# Computed longitudinal speed of sound, Debye temperature and lattice parameter a, crystals of space group P-4m2 that contain tellurium

This table holds longitudinal speed of sound, Debye temperature and lattice parameter a of 10 crystals of space group P-4m2 that contain tellurium, each computed with MACE-MPA-0 using MACE 0.3.16.

```
crystal      longitudinal speed of sound (km/s)  elastic Debye temperature (K)  a (Å)
CdHgTeS                                     3.0                            153   4.45
Cd2TeSe                                     3.1                            160   4.55
CdCoTe2                                     3.0                            160   4.43
MnCdTe2                                     3.3                            163   4.61
Cs2K3CuTeO2                                 3.1                            167   5.83
CdFeTe2                                     3.3                            167   4.51
MgZn2CdTe4                                  3.5                            183   4.50
MgFeTe2                                     3.7                            190   4.47
Mg4Te3Se                                    4.0                            203   4.49
ZnCoTe2                                     3.4                            206   4.26
```

The lattice parameter a is largest for Cs2K3CuTeO2 and smallest for ZnCoTe2, at 5.83 Å and 4.26 Å. The lattice parameter a and the Debye temperature show no clear relation in this table. The lattice parameter a of CdCoTe2 is 4.43 Å, that of Mg4Te3Se is 4.49 Å, nearly the same. The Debye temperature is 160 K for CdCoTe2 but 203 K for Mg4Te3Se.